# Density and lattice parameter a of crystals with the Heusler structure

The values in this table are calculated density and lattice parameter a for 16 crystals with the Heusler structure, obtained with PET-MAD-S 1.6 as implemented in UPET 0.3.1. The mean atomic mass is taken from the formula rather than from the calculations.

```
crystal  density (g/cm³)  mean atomic mass (u)   a (Å)
MgAlAg2             6.56                 66.76  6.4672
MgScAg2             6.21                 71.25  6.7312
ScInCu2             7.43                 71.72  6.3540
Li2InPb             6.71                 83.97  6.9285
LiGa2Pt            10.01                 85.37  6.0972
Ni2AgSn             9.83                 85.99  6.1477
LiAg2Sb             7.57                 86.11  6.7099
MgInAg2             7.83                 88.72  6.7014
ScCdAg2             8.16                 93.28  6.7225
LuInCu2            10.13                104.22  6.4909
HfInCu2            10.89                105.10  6.3522
ScTaRu2            11.09                107.01  6.3533
Zn2AuPd            12.25                108.54  6.1739
Ba2AgSb             5.79                126.07  8.3340
LiIr2Sn            14.51                127.52  6.1582
TiTaRe2            15.86                150.31  6.3151
```

The largest lattice parameter a in the table belongs to Ba2AgSb, at 8.3340 Å, and the smallest to LiGa2Pt, at 6.0972 Å. The lattice parameter a and the density tend to move in opposite directions: a larger lattice parameter a usually goes with a lower density. ScCdAg2 and MgAlAg2 go against this tendency. The lattice parameter a of ScCdAg2 is larger (6.7225 Å against 6.4672 Å), yet its density is higher: 8.16 g/cm³ against 6.56 g/cm³. Another case runs against the trend: ScTaRu2 has a larger lattice parameter a than Ni2AgSn (6.3533 Å and 6.1477 Å), but the density of ScTaRu2 is higher, with 11.09 g/cm³ against 9.83 g/cm³. The 7 crystals that contain silver have a mean lattice parameter a of 6.8306 Å, the others one of 6.3581 Å.